The minimum optical phonon frequency, density and mean nearest-neighbour distance of 8 crystals that contain nitrogen are given below. These values come from calculations with PBEsol in the unnamed plane-wave code. The mean atomic masses require no calculation. They are taken from the formulas.

```json
[
  {"crystal": "TaInN2", "structure": "P3m1", "min. optical phonon at Γ (cm⁻¹)": 66, "density (g/cm³)": 7.5, "mean atomic mass (u)": 80.95, "mean nearest-neighbour distance (Å)": 2.0081},
  {"crystal": "Zr5HfN6", "structure": "P2/m", "min. optical phonon at Γ (cm⁻¹)": 125, "density (g/cm³)": 8.5, "mean atomic mass (u)": 59.89, "mean nearest-neighbour distance (Å)": 2.2578},
  {"crystal": "HfTi2MoN4", "structure": "I-4m2", "min. optical phonon at Γ (cm⁻¹)": -91, "density (g/cm³)": 8.8, "mean atomic mass (u)": 53.28, "mean nearest-neighbour distance (Å)": 2.1097},
  {"crystal": "Sc6GaN7", "structure": "C2/m", "min. optical phonon at Γ (cm⁻¹)": 106, "density (g/cm³)": 4.8, "mean atomic mass (u)": 31.25, "mean nearest-neighbour distance (Å)": 2.2039},
  {"crystal": "HfTa2Nb2N5", "structure": "I4mm", "min. optical phonon at Γ (cm⁻¹)": 54, "density (g/cm³)": 12.3, "mean atomic mass (u)": 79.62, "mean nearest-neighbour distance (Å)": 2.1821},
  {"crystal": "Ti2TaWN2", "structure": "P4mm", "min. optical phonon at Γ (cm⁻¹)": 78, "density (g/cm³)": 11.2, "mean atomic mass (u)": 81.42, "mean nearest-neighbour distance (Å)": 2.1461},
  {"crystal": "ZrHf2NbN4", "structure": "Cmmm", "min. optical phonon at Γ (cm⁻¹)": 109, "density (g/cm³)": 11.0, "mean atomic mass (u)": 74.64, "mean nearest-neighbour distance (Å)": 2.2376},
  {"crystal": "Zr8C3N5", "structure": "C2/m", "min. optical phonon at Γ (cm⁻¹)": 126, "density (g/cm³)": 7.1, "mean atomic mass (u)": 52.24, "mean nearest-neighbour distance (Å)": 2.2902}
]
```

Compare any two crystals in the table. In most cases, the one with the higher minimum optical phonon frequency also has the larger mean nearest-neighbour distance. An exception to the trend: TaInN2 has a higher minimum optical phonon frequency than HfTi2MoN4 (66 cm⁻¹ against -91 cm⁻¹), but a smaller mean nearest-neighbour distance (2.0081 Å against 2.1097 Å). For Zr8C3N5 the minimum optical phonon frequency is 126 cm⁻¹, the highest value in the table. For HfTi2MoN4 it is -91 cm⁻¹, the lowest value. Look at the signs of the phonon frequencies in the table. A negative value marks an imaginary frequency. Such a frequency tells us that this form of the structure is not stable.